This table reports calculated maximum shift of a host atom, outward shift of the neighbours and density of states near the Fermi level for 15 point defects in crystals that contain titanium. All values come from PBEsol calculations performed in the unnamed plane-wave code.

| crystal | crystal structure | defect | max. shift of a host atom (Å) | mean outward shift of neighbours (Å) | DOS within 0.4 eV of the Fermi level (states/eV per atom) |
|---|---|---|---|---|---|
| TiZnTe4 | P2/m | Ti vacancy, cell of 23 atoms | 0.62 | 0.24 | 0.50 |
| Hf3Ti3C2N4 | Cm | Ti vacancy (next to 3 C and 3 N), cell of 35 atoms | 0.15 | 0.10 | 0.25 |
| ZrHfTi2N4 | I-4m2 | Ti vacancy (site 2 of 2), cell of 31 atoms | 0.09 | 0.09 | 0.36 |
| Zr3HfTi2N6 | Cm | N vacancy (next to 2 Hf, 2 Ti and 2 Zr), cell of 35 atoms | 0.12 | 0.07 | 0.39 |
| ZrTiN | Cmmm | N vacancy (next to 4 Ti and 2 Zr), cell of 23 atoms | 0.12 | 0.06 | 0.66 |
| Ti7NbN8 | C2/m | N vacancy (site 4 of 4), cell of 31 atoms | 0.07 | 0.04 | 0.42 |
| Ti4NbN5 | R-3m | Nb-on-Ti antisite (site 2 of 2), cell of 40 atoms | 0.08 | 0.04 | 0.41 |
| Hf2Ti2NbN5 | Imm2 | N vacancy (site 5 of 5), cell of 49 atoms | 0.09 | 0.03 | 0.40 |
| TiTaNb2N4 | P3m1 | N vacancy (next to 3 Ta and 3 Ti), +1.5% biaxial strain in the (0001) plane, cell of 31 atoms | 0.09 | 0.01 | 0.36 |
| TiCo6Mo | P-6m2 | Co vacancy (site 1 of 2), cell of 23 atoms | 0.10 | −0.01 | 1.20 |
| TiNbSi4 | F222 | Si vacancy (10-fold site), cell of 35 atoms | 0.12 | −0.03 | 0.35 |
| HfTi | Cm | Ti vacancy (site 1 of 3), cell of 35 atoms | 0.34 | −0.04 | 1.22 |
| TiAlNi2 | Heusler | Ni vacancy, cell of 31 atoms | 0.08 | −0.05 | 0.78 |
| Hf4TiC2N3 | R3m | Ti-on-Hf antisite (site 1 of 4), cell of 30 atoms | 0.11 | −0.05 | 0.24 |
| TiTa4Al18W | Cmmm | Al vacancy (next to 8 Al, 2 Ta, 1 Ti and 1 W), cell of 47 atoms | 0.16 | −0.06 | 0.28 |

Within this set, the maximum shift of a host atom offers no reliable guide to the density of states near the Fermi level. Of the crystals in the table, 9 contain nitrogen. Their density of states near the Fermi level averages 0.39 states/eV per atom, against 0.72 states/eV per atom for the others.